## A table of effective hole mass, minimum direct gap and effective electron mass for crystals that contain tin

For this table we took 8 crystals that contain tin and ran PBE calculations in FLEUR to get their effective hole mass, minimum direct gap and effective electron mass. We did not relax the structures in these runs. That had been done beforehand with PBEsol. The mean atomic mass column came from the formulas, not from the calculations.

| crystal | hole mass (mₑ) | minimum direct gap (eV) | mean atomic mass (u) | electron mass (mₑ) |
|---|---|---|---|---|
| HfSi2SnO8 (Pmmm) | 2.1 | 1.984 | 40.11 | 0.342 |
| SiSn3O8 (Immm) | 1.4 | 1.478 | 42.68 | 0.222 |
| BaSnS2 (R-3m) | 0.6 | 1.396 | 80.04 | 0.285 |
| HfSnO3 (cubic perovskite) | 0.4 | 1.764 | 69.04 | 0.246 |
| ZnSnSeS (P3m1) | 0.3 | 0.727 | 73.78 | 0.135 |
| Mg2SnS3 (Immm) | 0.2 | 1.113 | 43.92 | 0.392 |
| Si7Ge8Sn (P-4m2) | 0.1 | 0.314 | 56.02 | 0.304 |
| CsSnBrCl2 (P4/mmm) | 0.1 | 0.327 | 80.48 | 0.079 |

Crystals whose effective hole mass was larger usually had a minimum direct gap that was larger as well, with some exceptions. An exception we marked was SiSn3O8. Its effective hole mass of 1.4 mₑ was larger than the 0.4 mₑ of HfSnO3, but its minimum direct gap of 1.478 eV came out smaller than the 1.764 eV of HfSnO3. When we split the table, the 3 crystals that contain oxygen averaged an effective hole mass of 1.3 mₑ and the rest one of 0.3 mₑ.

Calculations like these did not tell us whether all of these crystals can be made, and some of them exist only on paper.